**Surface energy, work function and mean nearest-neighbour distance computed for films with (100) faces**

Listed below are surface energy, work function and mean nearest-neighbour distance for 9 films with (100) faces. None of the values is measured, since all come from PBE calculations in the unnamed plane-wave code.

```
crystal,crystal structure,film,surface energy (J/m²),work function (eV),mean nearest-neighbour distance (Å)
LaScTe(100),P4/nmm,4.4 Å,0.858,3.1,3.13
AlIn2SbP2(100),I4mm,3.7 Å,0.279,3.7,2.46
YSc4N5(100),C2/m,4.7 Å,3.029,3.8,2.03
YNi2Ge2(100),I4/mmm,6.1 Å,1.504,4.2,2.45
Al2Cu(100),I4/mcm,15.2 Å,1.329,4.4,2.51
NiPdSi2(100),Pmn2_1,6.8 Å,1.489,4.6,2.30
FeNi(100),C2/m,4.1 Å,1.954,4.8,2.42
LuZrAu4(100),C2/m,17.8 Å,1.357,4.8,2.93
CoNi2Si6(100),Immm,5.7 Å,1.495,4.9,2.32
```

Where the surface energy is higher, the mean nearest-neighbour distance is usually smaller. The trend does not hold for YNi2Ge2(100) relative to NiPdSi2(100). The surface energy is higher for YNi2Ge2(100) (1.504 J/m²) than for NiPdSi2(100) (1.489 J/m²). The mean nearest-neighbour distance of YNi2Ge2(100) (2.45 Å) is nonetheless larger than that of NiPdSi2(100) (2.30 Å). The surface energy ranges from 0.279 J/m² for AlIn2SbP2(100) to 3.029 J/m² for YSc4N5(100).